# Table of band gaps for crystals that contain selenium

The table lists band gaps for 15 crystals that contain selenium, calculated at the HSE06 level with the unnamed code. All crystal structures are those relaxed with rVV10 before the present runs. Mean atomic masses are taken from the formulas, not from the calculations.

| crystal | mean atomic mass (u) | band gap (eV) |
|---|---|---|
| V3Se2S4 (P-3m1) | 49 | 0.00 |
| Ti2MoSe2S4 (P3m1) | 53 | 0.00 |
| TiSnSeS3 (P3m1) | 57 | 0.79 |
| ZrSnSeS3 (P3m1) | 64 | 1.23 |
| Sn3Se2S4 (P-3m1) | 71 | 1.40 |
| GeSe (Pnma) | 76 | 1.38 |
| Mo2TeSeS2 (P3m1) | 77 | 0.00 |
| HfSnSeS3 (P3m1) | 79 | 1.30 |
| Sc2Te2Se (R-3m) | 85 | 0.86 |
| Zr2MoSnSe8 (P2/m) | 86 | 0.00 |
| MoTeSe (P6_3mc) | 101 | 1.11 |
| ZrWTe2Se2 (P3m1) | 115 | 0.00 |
| Sb2Te2Se (R-3m) | 116 | 0.20 |
| Sn3Te5Se (R3) | 119 | 0.00 |
| HfPtTe2Se2 (P2/m) | 131 | 0.00 |

The band gap and the mean atomic mass show no clear relation in this table. The band gap increases steadily through TiSnSeS3 0.79 eV, ZrSnSeS3 1.23 eV, HfSnSeS3 1.30 eV, where a single element descends its group. These results do not tell whether each crystal can be prepared, and some of the structures exist only on paper.